Table of band gaps for crystals with the fluorite structure

The following table gathers 14 crystals with the fluorite structure, together with their band gaps as calculated at the r2SCAN level in Quantum ESPRESSO. The crystal structures used here had been relaxed beforehand with PBEsol. The mean atomic mass in the table is not a result of the calculations, since it follows directly from the chemical formula.

| crystal | mean atomic mass (u) | band gap (eV) |
|---|---|---|
| SrF2 | 41.9 | 7.630 |
| NiSi2 | 38.3 | 0.000 |
| BaCl2 | 69.4 | 6.126 |
| CaCl2 | 37.0 | 5.441 |
| NiCu2 | 61.9 | 0.000 |
| TiSi2 | 34.7 | 0.000 |
| TiO2 | 26.6 | 1.652 |
| HfO2 | 70.2 | 3.981 |
| CoSi2 | 38.4 | 0.000 |
| MgF2 | 20.8 | 7.360 |
| CaF2 | 26.0 | 8.048 |
| CdF2 | 50.1 | 3.634 |
| TcO2 | 43.0 | 0.000 |
| CaH2 | 14.0 | 0.503 |

Going down the group in MgF2 7.360 eV, CaF2 8.048 eV, SrF2 7.630 eV, the band gap follows no single direction. If you compare the mean atomic mass with the band gap, you will not find a consistent pattern in this table. If we split the table into the 4 crystals that contain fluorine and the remaining ones, the mean band gap is 6.668 eV for the first group and 1.770 eV for the second.